## Calculated mean nearest-neighbour distance and lattice parameter c for crystals with the rutile structure

For 11 crystals with the rutile structure, the mean nearest-neighbour distance and lattice parameter c were computed at the PET-OMAD-S level in UPET and are listed here.

```
crystal  mean nearest-neighbour distance (Å)  c (Å)
PtO2                                  1.9736   3.20
RhSe2                                 2.4328   3.89
GeSe2                                 2.5102   3.71
RuSn2                                 2.5822   3.24
PbBr2                                 3.0026   4.52
Hf2N                                  2.2113   3.22
NbS2                                  2.4165   3.26
CaF2                                  2.2423   3.53
NbO2                                  2.0082   2.88
Cs2O                                  2.7777   4.23
CdF2                                  2.2220   3.51
```

Of the crystals in the table, PbBr2 had the largest mean nearest-neighbour distance (3.0026 Å) and PtO2 the smallest mean nearest-neighbour distance (1.9736 Å). In most cases, the crystals with the larger lattice parameter c also showed the larger mean nearest-neighbour distance. The trend did not hold for CaF2 and RuSn2: CaF2 had the larger lattice parameter c (3.53 Å, against 3.24 Å for RuSn2), but its mean nearest-neighbour distance, 2.2423 Å, was smaller than that of RuSn2, 2.5822 Å. A similar lattice parameter c did not mean a similar mean nearest-neighbour distance: PtO2 had 3.20 Å and 1.9736 Å, RuSn2 had 3.24 Å and 2.5822 Å.